Volume per atom, density and formation energy of crystals of space group Pmma

SevenNet calculations with SevenNet-0+D3(BJ) give the volume per atom, density and formation energy of the 6 crystals of space group Pmma listed here.

| crystal | volume per atom (Å³) | density (g/cm³) | formation energy (eV/atom) |
|---|---|---|---|
| LaLuAl2O6 | 10.407 | 7.40 | −3.43 |
| GaInCu2O4 | 12.560 | 6.21 | −1.25 |
| Sc2AlInN4 | 10.980 | 5.44 | −1.28 |
| ThCaBr6 | 28.813 | 5.41 | −2.11 |
| NaLaZr2O6 | 13.710 | 5.33 | −3.23 |
| CaHfBr6 | 27.547 | 5.26 | −1.81 |

Where the density is higher, the volume per atom is usually smaller. GaInCu2O4 and Sc2AlInN4 run against this trend. The density of GaInCu2O4 is higher (6.21 g/cm³ against 5.44 g/cm³), but its volume per atom is larger (12.560 Å³ against 10.980 Å³). The higher density of GaInCu2O4 relative to Sc2AlInN4, despite more volume per atom, follows from its heavier atoms: a mean atomic mass of 47.0 u against 36.0 u. Among these crystals, LaLuAl2O6 shows the highest density and CaHfBr6 the lowest, with 7.40 g/cm³ and 5.26 g/cm³.